Below you find the mean nearest-neighbour distance and surface energy for 11 films that contain oxygen. The numbers are calculated values. We used MACE-MPA-0 in MACE.

| crystal | crystal structure | film | mean nearest-neighbour distance (Å) | surface energy (J/m²) |
|---|---|---|---|---|
| SrBiIO2(100) | Cmcm | 11.7 Å | 2.483 | 0.8 |
| Ag2PdO2(010) | Immm | 11.4 Å | 2.136 | 0.7 |
| Mg5CdO6(100) | C2/m | 9.2 Å | 2.069 | 2.1 |
| MgZn3Cd2O6(10-10) | P31m | 5.1 Å | 1.972 | 0.8 |
| HfTiO4(001) | P2/c | 7.7 Å | 1.964 | 1.1 |
| ZnO(10-10) | wurtzite | 8.4 Å | 1.936 | 0.9 |
| MgO(10-10) | wurtzite | 5.7 Å | 1.913 | 1.3 |
| ZnCuO2(11-20) | P3m1 | 6.4 Å | 1.909 | 0.7 |
| TaAlO4(100) | I-4m2 | 3.8 Å | 1.872 | 0.8 |
| TiVO4(100) | Pmn2_1 | 7.3 Å | 1.812 | 1.2 |
| CaLi2SiO4(100) | I-42m | 5.0 Å | 1.802 | 0.9 |

SrBiIO2(100) has the largest mean nearest-neighbour distance in the table, at 2.483 Å. CaLi2SiO4(100) has the smallest mean nearest-neighbour distance, at 1.802 Å. There is no clear link between the surface energy and the mean nearest-neighbour distance here.